For 9 films with (010) faces, the ionisation energy and minimum direct gap have been calculated with HSEsol, using the unnamed plane-wave code. The results are collected in the table below. All calculations start from structures that had previously been relaxed with PBEsol.

| crystal | crystal structure | film | ionisation energy (eV) | minimum direct gap (eV) |
|---|---|---|---|---|
| Sc3AlN4(010) | C2/m | 7.7 Å | 3.964 | 1.605 |
| TiPtSi(010) | Pnma | 3.8 Å | 4.577 | 0.213 |
| ZrTiPb2O6(010) | Amm2 | 12.0 Å | 6.240 | 3.425 |
| NaLi2Sc3N3Cl3(010) | Cm | 10.0 Å | 5.229 | 3.470 |
| BaSrZn2S2O2(010) | Amm2 | 7.7 Å | 5.334 | 3.183 |
| NbAlO4(010) | Pnc2 | 9.2 Å | 8.454 | 4.302 |
| HfTiO4(010) | Pc | 14.8 Å | 8.444 | 4.622 |
| Na2Ag3Cl5(010) | C2/m | 3.9 Å | 6.551 | 4.146 |
| YScN2(010) | C2/m | 8.3 Å | 3.357 | 1.157 |

On the whole, minimum direct gap and ionisation energy move in the same direction across the table, although individual crystals depart from this. Sc3AlN4(010) and TiPtSi(010) form an exception: the larger minimum direct gap belongs to Sc3AlN4(010) (1.605 eV, compared with 0.213 eV), whereas its ionisation energy (3.964 eV) is lower than that of TiPtSi(010) (4.577 eV). Among all entries, the minimum direct gap is largest for HfTiO4(010), with 4.622 eV, and smallest for TiPtSi(010), with 0.213 eV.